## Computed defect formation energy and maximum shift of a host atom for point defects in crystals that contain tin

The table below lists the defect formation energy and maximum shift of a host atom of 14 point defects in crystals that contain tin, all calculated with SevenNet-l3i5 in SevenNet.

```
crystal     crystal structure                                                              defect  defect formation energy (eV)  max. shift of a host atom (Å)
Si4GeSn                  Imm2                Si vacancy (next to 2 Ge and 2 Si), cell of 29 atoms                          2.33                            0.3
GeSnO4                   Cmmm                                    F interstitial, cell of 25 atoms                          1.31                            1.0
SiSnC2                   P3m1                                    H interstitial, cell of 33 atoms                          0.57                            0.3
Si3Sn9O16                C222                           O vacancy (site 5 of 6), cell of 27 atoms                          3.41                            0.4
TiSnPb2O6                 R3m                          Pb vacancy (site 2 of 2), cell of 29 atoms                          3.52                            0.2
Ge7Sn                    Amm2                   Sn-on-Ge antisite (site 5 of 5), cell of 32 atoms                          0.07                            0.1
Sn3Te2Se                P-3m1                                   Te interstitial, cell of 25 atoms                          1.85                            0.8
Ge15Sn                   P3m1                                   Sn interstitial, cell of 49 atoms                          2.10                            1.9
GeSn                 wurtzite                                        Sn vacancy, cell of 35 atoms                          1.41                            0.5
Si5SnC6                  P3m1                                   Li interstitial, cell of 49 atoms                          1.34                            0.2
SnPb4TeSe4                R3m                                   Sn interstitial, cell of 31 atoms                          1.63                            0.6
Ga4SiSnO10               Amm2                           O vacancy (site 4 of 6), cell of 47 atoms                          4.46                            0.6
Ti3SnSe8                    –  Sn-on-Se antisite (next to 1 Sn and 2 Ti), sheet, cell of 36 atoms                          0.72                            0.4
Ni3Sn                P6_3/mmc                                        Sn vacancy, cell of 23 atoms                          2.62                            0.1
```

The values give no clear sign that the defect formation energy depends on the maximum shift of a host atom here.

The defects are neutral, and their energies refer to atoms exchanged with the pure elements.